Listed below are the volume per atom and elastic constant C11 of 11 crystals of two elements, as obtained from calculations at the MEAM level with LAMMPS 22 Jul 2025.

| crystal | structure | volume per atom (Å³) | C11 (GPa) |
|---|---|---|---|
| LiMg7 | Im-3m | 22.46 | 43.8 |
| Ti7V | P-6m2 | 17.08 | 162.4 |
| Pd4Mo | I4/m | 14.81 | 280.5 |
| Ni3Pd4 | R-3m | 13.36 | 296.1 |
| Ni5Pd3 | I4/mmm | 12.65 | 303.1 |
| Co3Pd | P-3m1 | 12.16 | 333.8 |
| Co4Pd | I4/mmm | 11.85 | 370.0 |
| Ni8W | I4/mmm | 11.34 | 391.0 |
| FeCo9 | P-6m2 | 11.12 | 315.3 |
| Co2Ni | I4/mmm | 11.01 | 333.4 |
| Co2Ni | CdI2 type | 11.00 | 338.8 |

Of all entries, LiMg7 has the largest volume per atom and Co2Ni (CdI2 type) the smallest volume per atom, at 22.46 Å³ and 11.00 Å³ respectively. Crystals with a larger volume per atom tend to have a lower elastic constant C11, although the trend is not without exceptions. An exception is Co4Pd. Its volume per atom (11.85 Å³) is larger than that of Co2Ni (I4/mmm) (11.01 Å³), yet its elastic constant C11, 370.0 GPa, is higher than the 333.4 GPa of Co2Ni (I4/mmm). Crystals that contain cobalt, 5 in number, show a mean volume per atom of 11.43 Å³, while the others show 15.28 Å³.